Table: maximum gap near the Fermi level and substitution energy for niobium-doped crystals

For this entry we calculated the maximum gap near the Fermi level and substitution energy of 13 niobium-doped crystals, using r2SCAN as implemented in VASP.

| crystal | crystal structure | defect | max. gap near the Fermi level (eV) | substitution energy (eV) |
|---|---|---|---|---|
| InN | wurtzite | Nb-doped, cell of 36 atoms | 0.3 | -1.39 |
| GaCuSe2 | I-42d | Nb-doped, cell of 40 atoms | 0.4 | 0.90 |
| Cu2WP2Cl2 | – | Nb-doped, sheet, cell of 28 atoms | 0.5 | -1.34 |
| ZrGe3O8 | Immm | Nb-doped, cell of 24 atoms | 1.7 | -2.89 |
| SiC | P6_3mc | Nb-doped, cell of 32 atoms | 2.0 | 3.37 |
| Ge3N4 | P31c | Nb-doped, cell of 28 atoms | 2.2 | -0.26 |
| LiTaO3 | R3c | Nb-doped, cell of 40 atoms | 2.8 | 3.46 |
| GeO2 | Pbcn | Nb-doped, cell of 24 atoms | 3.0 | -1.98 |
| HfO2 | P4_2/nmc | Nb-doped, cell of 24 atoms | 3.3 | 3.63 |
| ZrO2 | P4_2/nmc | Nb-doped, cell of 24 atoms | 3.3 | 3.32 |
| Hf3TiO8 | P-43m | Nb-doped, cell of 48 atoms | 3.6 | 2.34 |
| ScTaSiGeO8 | I-4m2 | Nb-doped, cell of 48 atoms | 3.7 | 0.67 |
| LiPF6 | R-3 | Nb-doped, cell of 32 atoms | 5.5 | -3.30 |

No crystal in the table has a maximum gap near the Fermi level above that of Nb-doped LiPF6 (5.5 eV) or below that of Nb-doped InN (0.3 eV). In this table, the maximum gap near the Fermi level and the substitution energy show no clear relation to each other.

We treat the defects as neutral, and the defect energies are given for exchange of atoms with the pure elements.